# Crystals that contain sulfur, minimum direct gaps from calculation

Table contents: minimum direct gaps of 9 crystals that contain sulfur, from rSCAN calculations performed with GPAW. The calculations used structures relaxed at the HSE06+D3 level. The mean atomic mass is not a calculated quantity. It follows directly from the chemical formula.

| crystal | structure | mean atomic mass (u) | minimum direct gap (eV) |
|---|---|---|---|
| AlSnPS | P3m1 | 52.2 | 1.5 |
| MoS2 | P6_3/mmc | 53.4 | 1.8 |
| Mg2In2Te2S3 | P-3m1 | 70.0 | 2.0 |
| GaS | R-3m | 50.9 | 2.1 |
| Mg2Sc2Te2S3 | P-3m1 | 54.4 | 2.2 |
| GaS | P6_3/mmc | 50.9 | 2.3 |
| AlGePS | P3m1 | 40.7 | 2.3 |
| AlSiPS | P3m1 | 29.5 | 2.4 |
| Mg2Al2Te2S3 | P-3m1 | 50.4 | 3.2 |

In most cases the minimum direct gap is smaller where the mean atomic mass is higher. Compared with AlSnPS, Mg2In2Te2S3 has a higher mean atomic mass (70.0 u against 52.2 u), while its minimum direct gap is larger (2.0 eV against 1.5 eV).

The largest minimum direct gap is found for Mg2Al2Te2S3, the smallest minimum direct gap for AlSnPS. Crystals that contain tellurium (3 in total) show a mean minimum direct gap of 2.5 eV, compared with 2.1 eV for the others.

These calculations do not establish whether all of these crystals can be synthesised. Some are known only as computed structures.